**Surface energy and mean nearest-neighbour distance across films that contain titanium**

This table lists the surface energy and mean nearest-neighbour distance of 17 films that contain titanium. We calculate all values with PET-MAD-S 1.6 in UPET.

| crystal | crystal structure | film | surface energy (J/m²) | mean nearest-neighbour distance (Å) |
|---|---|---|---|---|
| TiTl2F6(11-20) | P-3m1 | 8.8 Å | 0.256 | 2.0576 |
| TiO2(001) | Pnma | 18.1 Å | 0.842 | 1.8236 |
| KLaTiO4(100) | P4/nmm | 7.6 Å | 0.889 | 2.0964 |
| TiRuGe(001) | P4/nmm | 6.1 Å | 1.033 | 2.5837 |
| MgZr2TiBi2(100) | Immm | 8.3 Å | 1.085 | 2.9559 |
| TiAl2Cu(110) | P4/mmm | 8.1 Å | 1.575 | 2.5895 |
| TiNbN2(11-20) | P3m1 | 8.0 Å | 1.638 | 1.9528 |
| TiSi(100) | Cmmm | 9.1 Å | 1.741 | 2.6110 |
| Ti2SiGe(010) | P2_1/m | 3.6 Å | 1.747 | 2.5206 |
| HfTi2(100) | C2/m | 9.7 Å | 1.867 | 2.7910 |
| HfTiSi4(001) | C2/m | 7.2 Å | 1.883 | 2.4870 |
| TiTaAl3Ag(010) | Amm2 | 8.0 Å | 1.949 | 2.7364 |
| HfTiN(100) | Cmmm | 6.9 Å | 2.243 | 2.1199 |
| HfTiN2(10-10) | P-3m1 | 6.2 Å | 2.811 | 2.0320 |
| TiW(001) | P2_1/m | 5.1 Å | 2.812 | 2.5574 |
| ZrHfTi2N4(11-20) | R-3m | 6.3 Å | 2.965 | 2.0458 |
| TiVWN3(010) | Amm2 | 5.7 Å | 3.090 | 2.0172 |

The mean nearest-neighbour distance ranges from 1.8236 Å for TiO2(001) to 2.9559 Å for MgZr2TiBi2(100). We see no clear link between the surface energy and the mean nearest-neighbour distance across this table. The surface energy hardly separates HfTiN2(10-10) (2.811 J/m²) from TiW(001) (2.812 J/m²), yet their mean nearest-neighbour distances differ clearly, at 2.0320 Å and 2.5574 Å.